Listed below are 13 crystals of four elements with their maximum atomic spin moments, as obtained from r2SCAN calculations in VASP 6.6.1. Structures: relaxed with PBE+U prior to the calculations reported here. Unlike the other quantities, the mean atomic mass requires no calculation beyond the formula.

```json
[
  {"crystal": "RbKVF6", "structure": "P2_1", "max. spin moment of an atom (μB)": 0.96, "mean atomic mass (u)": 32.17},
  {"crystal": "CsLiVO3", "structure": "Cmcm", "max. spin moment of an atom (μB)": 1.03, "mean atomic mass (u)": 39.80},
  {"crystal": "BaMn2Ni2O8", "structure": "R-3", "max. spin moment of an atom (μB)": 1.63, "mean atomic mass (u)": 37.89},
  {"crystal": "Ni2BiAsO6", "structure": "Cmcm", "max. spin moment of an atom (μB)": 1.67, "mean atomic mass (u)": 49.73},
  {"crystal": "VZnAg2F7", "structure": "Imma", "max. spin moment of an atom (μB)": 1.86, "mean atomic mass (u)": 42.28},
  {"crystal": "Ca2CrP2O9", "structure": "P2_1/m", "max. spin moment of an atom (μB)": 2.17, "mean atomic mass (u)": 24.15},
  {"crystal": "SrLiMn2F11", "structure": "I4/mcm", "max. spin moment of an atom (μB)": 2.79, "mean atomic mass (u)": 27.56},
  {"crystal": "MnNi3GeO7", "structure": "P6_3", "max. spin moment of an atom (μB)": 2.89, "mean atomic mass (u)": 34.64},
  {"crystal": "CaFeBO4", "structure": "Ccc2", "max. spin moment of an atom (μB)": 3.94, "mean atomic mass (u)": 24.39},
  {"crystal": "CaFe2B2O7", "structure": "R-3c", "max. spin moment of an atom (μB)": 3.99, "mean atomic mass (u)": 23.78},
  {"crystal": "FeAgMo2O8", "structure": "P2/c", "max. spin moment of an atom (μB)": 4.10, "mean atomic mass (u)": 40.30},
  {"crystal": "Ti2MnCdO6", "structure": "Pmc2_1", "max. spin moment of an atom (μB)": 4.54, "mean atomic mass (u)": 35.91},
  {"crystal": "Y3Mn2Bi3O14", "structure": "R-3m", "max. spin moment of an atom (μB)": 4.58, "mean atomic mass (u)": 55.80}
]
```

In this set, the mean atomic mass shows no clear dependence on the maximum atomic spin moment. For Ti2MnCdO6 and Y3Mn2Bi3O14, the maximum atomic spin moment is 4.54 μB and 4.58 μB respectively, nearly the same, whereas the mean atomic mass is 35.91 u and 55.80 u.

Some of these crystals exist only on paper, and calculations of this kind do not show which of them can be made.